Elastic constant C33, mean nearest-neighbour distance and Young's modulus for a set of crystals that contain zirconium

For 17 crystals that contain zirconium, the elastic constant C33, mean nearest-neighbour distance and Young's modulus were calculated in UPET 0.3.1 at the PET-OMat-S level and are listed below.

| crystal | structure | C33 (GPa) | mean nearest-neighbour distance (Å) | Young's modulus (GPa) |
|---|---|---|---|---|
| ZrWN2 | P-3m1 | 663.21 | 2.23 | 476 |
| ZrMoN2 | P312 | 589.58 | 2.23 | 341 |
| Zr2TiTaN4 | P4/mmm | 535.11 | 2.24 | 332 |
| ZrHf6C4N3 | R3m | 428.36 | 2.28 | 396 |
| Zr3W2Si3 | P6_3/mcm | 384.10 | 2.68 | 225 |
| Ba2ZrHfO6 | P4/mmm | 297.64 | 2.28 | 238 |
| ZrTiVC2 | R3m | 287.27 | 2.14 | 177 |
| Zr5TaSi2C4 | P-3m1 | 284.17 | 2.38 | 265 |
| Zr2FePd3 | R-3m | 262.76 | 2.71 | 152 |
| ZrWSi | P3m1 | 240.32 | 2.54 | 121 |
| ZrAg3B2 | P6/mmm | 212.64 | 2.44 | 143 |
| Zr2FeAu3 | R-3m | 208.32 | 2.77 | 104 |
| ZrTiAs2 | P-6m2 | 184.85 | 2.63 | 165 |
| Zr2CuAgSi4 | P-4m2 | 173.92 | 2.64 | 184 |
| LaZrTaO6 | P312 | 143.78 | 2.07 | 142 |
| KLiZrN2 | P-4m2 | 74.07 | 2.26 | 62 |
| SrZrBi2 | R-3m | 57.39 | 3.12 | 46 |

Of all entries, ZrWN2 has the highest Young's modulus at 476 GPa, while SrZrBi2 has the lowest at 46 GPa. By and large, elastic constant C33 increases along with Young's modulus across these crystals. One exception: Zr2CuAgSi4 has the higher Young's modulus (184 GPa against 121 GPa for ZrWSi), yet its elastic constant C33 (173.92 GPa) is lower than that of ZrWSi (240.32 GPa). The same break in the pattern appears for Zr5TaSi2C4 and Zr3W2Si3. Zr5TaSi2C4's Young's modulus is higher, at 265 GPa against 225 GPa, whereas Zr5TaSi2C4's elastic constant C33 is lower, at 284.17 GPa against 384.10 GPa. The 5 crystals that contain nitrogen have a mean Young's modulus of 321 GPa. The others average 164 GPa.